Density of states near the Fermi level and maximum atomic spin moment for crystals that contain cobalt

This page collects calculated density of states near the Fermi level and maximum atomic spin moment for 10 crystals that contain cobalt. The calculations used PBE as implemented in GPAW.

```
crystal                DOS within 0.2 eV of the Fermi level (states/eV per atom)  max. spin moment of an atom (μB)
HfCoSi (half-Heusler)                                                       1.38                               0.4
TaAl4Co2Mo (Pmm2)                                                           0.88                               1.1
In2Co (I4/mmm)                                                              0.77                               0.7
Fe4Co3Pt (Cmmm)                                                             0.97                               2.8
TiTaCo6 (P4/mmm)                                                            1.12                               1.1
Co5Ru (P2/m)                                                                1.39                               1.8
Co4GePb (P-6m2)                                                             1.62                               1.2
MnCo7 (Cmm2)                                                                1.19                               2.5
Mn2CoSi (F-43m)                                                             0.75                               2.5
Ba2MnCoO6 (P4/mmm)                                                          0.62                               2.5
```

At the two ends of the density of states near the Fermi level range are Co4GePb, with 1.62 states/eV per atom, and Ba2MnCoO6, with 0.62 states/eV per atom. We see no clear link between the density of states near the Fermi level and the maximum atomic spin moment among these crystals.